### Calculated Poisson's ratio and minimum optical phonon frequency of crystals that contain lithium

The table lists the Poisson's ratio and minimum optical phonon frequency of 11 crystals that contain lithium, as calculated with MACE-MPA-0 in MACE.

```
crystal,structure,Poisson's ratio,min. optical phonon at Γ (cm⁻¹)
Li2TaPO6,R3,0.19,185
Li4SiO4,Cmcm,0.25,91
BaLi5,P6/mmm,0.25,77
CaLi4N2,I4_1/amd,0.26,92
Li4SnO4,P-1,0.27,103
Li3InMo2As2O14,P-1,0.28,62
Li2ZnSnS4,I-42m,0.29,93
Li2SnO3,Cmc2_1,0.29,95
LiNi3C,Pm-3m,0.33,116
LiZn2Ru,Heusler,0.34,141
RbLi2Sb,Heusler,0.36,93
```

At the top of the range in Poisson's ratio stands RbLi2Sb with 0.36. At the bottom stands Li2TaPO6 with 0.19. In these data, the minimum optical phonon frequency gives no clear indication of the Poisson's ratio. A mean Poisson's ratio of 0.26 is found for the 5 crystals that contain oxygen. For the others, the mean is 0.30. Values of Poisson's ratio of 0.26 for CaLi4N2 and 0.36 for RbLi2Sb are found, despite nearly equal values of minimum optical phonon frequency of 92 cm⁻¹ and 93 cm⁻¹.